**Point defects in crystals that contain chlorine compared by maximum shift of a host atom, maximum gap near the Fermi level and maximum atomic spin moment**

For 12 point defects in crystals that contain chlorine, we calculated the maximum shift of a host atom, maximum gap near the Fermi level and maximum atomic spin moment with PBE, using GPAW. The results are collected in the table that follows.

```
crystal    crystal structure                                      defect  max. shift of a host atom (Å)  max. gap near the Fermi level (eV)  max. spin moment of an atom (μB)
CsK3Cl4                Pm-3m  Cl vacancy (next to 6 K), cell of 31 atoms                           0.08                                3.69                               0.0
BaClF                 P4/nmm                 F vacancy, cell of 23 atoms                           0.03                                4.17                               0.0
Li2BrCl               P4/mmm           Li interstitial, cell of 33 atoms                           0.80                                4.33                               0.1
ZnSiCl6                  R-3                Zn vacancy, cell of 31 atoms                           0.13                                2.45                               0.1
NaAgCl2                 P2/m  Na vacancy (site 2 of 2), cell of 23 atoms                           0.23                                2.12                               0.1
CdSnCl6                    –  Cl-on-Sn antisite, sheet, cell of 32 atoms                           0.26                                1.10                               0.2
CsRbZrCl6              F-43m           Li interstitial, cell of 37 atoms                           0.11                                3.60                               0.2
Rb2TeCl6               Fm-3m           Cl interstitial, cell of 37 atoms                           2.16                                1.68                               0.2
Cs2PdCl4              P4/mmm                Pd vacancy, cell of 27 atoms                           0.44                                2.29                               0.2
CsKTeCl6               F-43m                Cl vacancy, cell of 35 atoms                           0.50                                0.97                               0.3
Li2ReCl6                   –         Re vacancy, sheet, cell of 35 atoms                           0.56                                0.43                               1.6
Rb3Mn2Cl7             I4/mmm           Mn interstitial, cell of 25 atoms                           1.18                                0.95                               4.3
```

The maximum gap near the Fermi level and the maximum atomic spin moment are broadly linked in an inverse way, in that crystals with a larger maximum gap near the Fermi level mostly show a smaller maximum atomic spin moment. Compare the Li interstitial in CsRbZrCl6 and the Na vacancy in NaAgCl2: the maximum gap near the Fermi level is larger for the Li interstitial in CsRbZrCl6 (3.60 eV, against 2.12 eV), while the maximum atomic spin moment is larger (0.2 μB, against 0.1 μB).